## Table of mean nearest-neighbour distance, maximum atomic spin moment and formation energy for crystals that contain hafnium

This table covers mean nearest-neighbour distance, maximum atomic spin moment and formation energy for 9 crystals that contain hafnium. The numbers come from calculations. They were run in VASP 6.6.1 with PBEsol.

<table>
<tr><th>crystal</th><th>structure</th><th>mean nearest-neighbour distance (Å)</th><th>max. spin moment of an atom (μB)</th><th>formation energy (eV/atom)</th></tr>
<tr><td>HfV3Se8</td><td>P1</td><td>2.494</td><td>1.241</td><td>-0.66</td></tr>
<tr><td>BaHfFeO4</td><td>I4mm</td><td>2.053</td><td>2.226</td><td>-2.48</td></tr>
<tr><td>Hf2CrN3</td><td>C2/c</td><td>2.160</td><td>2.185</td><td>-1.48</td></tr>
<tr><td>HfV</td><td>WC type</td><td>2.839</td><td>0.976</td><td>0.39</td></tr>
<tr><td>HfCoNiRu</td><td>F-43m</td><td>2.608</td><td>1.766</td><td>-0.14</td></tr>
<tr><td>HfTi2TaO8</td><td>Pmmm</td><td>1.996</td><td>0.343</td><td>-3.13</td></tr>
<tr><td>HfRuSn2O6</td><td>I4/m</td><td>2.097</td><td>1.271</td><td>-1.78</td></tr>
<tr><td>Sr2HfCrO6</td><td>P4/mmm</td><td>2.092</td><td>1.844</td><td>-2.95</td></tr>
<tr><td>HfTiMo2O8</td><td>Immm</td><td>1.999</td><td>1.536</td><td>-2.57</td></tr>
</table>

Compare the mean nearest-neighbour distance with the formation energy. Crystals with a larger mean nearest-neighbour distance mostly have a higher formation energy too. This is a tendency, not a rule. An exception is Sr2HfCrO6 compared with BaHfFeO4. Its mean nearest-neighbour distance is larger: 2.092 Å versus 2.053 Å. Its formation energy is lower: -2.95 eV/atom versus -2.48 eV/atom.

Averages help here. The 5 crystals that contain oxygen reach a mean formation energy of -2.58 eV/atom. The rest give a mean of -0.47 eV/atom. The top value of the formation energy belongs to HfV: 0.39 eV/atom. The bottom value belongs to HfTi2TaO8: -3.13 eV/atom.